Below are maximum gap near the Fermi level and substitution energy of 9 tin-doped crystals. None of the values is measured. They were computed in Quantum ESPRESSO with PBEsol.

```
crystal	crystal structure	defect	max. gap near the Fermi level (eV)	substitution energy (eV)
AlGaIn2O6	P-6m2	Sn-doped, cell of 30 atoms	1.560	1.1
AlGaAg2O4	P-3m1	Sn-doped, cell of 32 atoms	0.601	1.9
InGaZnO4	R3m	Sn-doped, cell of 28 atoms	0.801	1.9
InAlN2	P3m1	Sn-doped, +1.6% biaxial strain in the (0001) plane, cell of 36 atoms	0.665	3.1
GaAlN2	Pmc2_1	Sn-doped, cell of 32 atoms	2.441	3.3
ScAlN2	R-3m	Sn-doped, cell of 28 atoms	0.951	4.0
Zn2SiO4	I-42d	Sn-doped, cell of 28 atoms	2.083	4.7
MgAlInO4	R3m	Sn-doped, cell of 28 atoms	1.887	5.2
GaBO3	R-3c	Sn-doped, cell of 40 atoms	3.083	6.6
```

Sorting by maximum gap near the Fermi level roughly sorts by substitution energy too. The crystals with a larger maximum gap near the Fermi level mostly show a higher substitution energy. Sn-doped AlGaIn2O6 and Sn-doped InAlN2 form an exception. Sn-doped AlGaIn2O6 has a larger maximum gap near the Fermi level (1.560 eV against 0.665 eV). Its substitution energy is lower all the same (1.1 eV against 3.1 eV). The maximum gap near the Fermi level spans from 0.601 eV for Sn-doped AlGaAg2O4 to 3.083 eV for Sn-doped GaBO3.

The defects are neutral. Their energies refer to atoms exchanged with the pure elements.